## Outward shift of the neighbours, defect formation energy and maximum shift of a host atom in point defects in crystals that contain cadmium

For 10 point defects in crystals that contain cadmium, the table gives the outward shift of the neighbours, defect formation energy and maximum shift of a host atom as calculated with PET-OMAD-S in UPET.

```
crystal      crystal structure                                            defect  mean outward shift of neighbours (Å)  defect formation energy (eV)  max. shift of a host atom (Å)
Zn3CdSeS3                   Cm  Zn-on-S antisite (site 4 of 6), cell of 32 atoms                                  0.03                          4.16                          0.764
Cd3TeSeS                  P3m1                       S vacancy, cell of 23 atoms                                 -0.25                          2.60                          1.014
CdSnTe2                   R-3m                      Te vacancy, cell of 27 atoms                                  0.20                          1.67                          0.244
CdHgTeS                  P-4m2                      Hg vacancy, cell of 31 atoms                                 -0.30                          1.54                          0.638
MgZnCdHgTe4                I-4               Cd-on-Mg antisite, cell of 32 atoms                                  0.02                          0.85                          0.023
ScCd3                 P6_3/mmc                      Sc vacancy, cell of 23 atoms                                 -0.06                          0.57                          0.100
HgCdTe2                  P-4m2               Hg-on-Cd antisite, cell of 32 atoms                                  0.01                          0.49                          0.011
Cd2SeS                     R3m                Se-on-S antisite, cell of 28 atoms                                  0.09                          0.11                          0.089
Cd4SeS3                  P-43m                S-on-Se antisite, cell of 32 atoms                                 -0.09                         -0.16                          0.087
ZnCdO2                    P3m1               Zn-on-Cd antisite, cell of 36 atoms                                 -0.18                         -1.06                          0.213
```

Of all entries, the Zn-on-S antisite in Zn3CdSeS3 shows the highest defect formation energy (4.16 eV), while the Zn-on-Cd antisite in ZnCdO2 shows the lowest defect formation energy (-1.06 eV). On the whole, the crystals with the higher defect formation energy also have the larger maximum shift of a host atom. Compare the Cd-on-Mg antisite in MgZnCdHgTe4 and the Zn-on-Cd antisite in ZnCdO2. The defect formation energy of the Cd-on-Mg antisite in MgZnCdHgTe4 is higher, 0.85 eV against -1.06 eV, but its maximum shift of a host atom is smaller: 0.023 Å against 0.213 Å. We treat the defects as neutral and take the pure elements as the source and sink of exchanged atoms.